**Calculated values of maximum atomic spin moment and degree of spin polarisation near the Fermi level for crystals that contain manganese**

The table reports maximum atomic spin moment and degree of spin polarisation near the Fermi level for 10 crystals that contain manganese. These values were not measured but calculated, with r2SCAN in Quantum ESPRESSO 7.5. The crystal structures had previously been relaxed with PBE. No calculation is required for the mean atomic mass, which is determined by the formula.

| crystal | mean atomic mass (u) | max. spin moment of an atom (μB) | degree of spin polarisation (%) |
|---|---|---|---|
| MnFe3Pd2Pt2 (P4mm) | 103.18 | 4.13 | 59 |
| MnCoPt (P3m1) | 102.98 | 3.83 | 63 |
| MnFeNiPt (Pmmm) | 91.14 | 3.93 | 49 |
| TaMnN2 (P-6m2) | 65.98 | 3.74 | 84 |
| MnZnNi2 (Pmmm) | 59.43 | 3.82 | 1 |
| MnCoNi (P3m1) | 57.52 | 3.52 | 71 |
| MnFeNi2 (Pmmm) | 57.04 | 3.76 | 50 |
| MnFeNi2 (P4/mmm) | 57.04 | 3.68 | 49 |
| MnFe2CoB2 (Cm) | 41.20 | 2.82 | 52 |
| MnO (wurtzite) | 35.47 | 4.11 | 100 |

The degree of spin polarisation near the Fermi level is highest for MnO (100 %) and lowest for MnZnNi2 (1 %). Within this set, the mean atomic mass cannot be inferred from the degree of spin polarisation near the Fermi level, as no clear trend connects the two. When the table is divided into the 5 crystals that contain nickel and the others, mean degrees of spin polarisation near the Fermi level of 44 % and 72 % are found, respectively.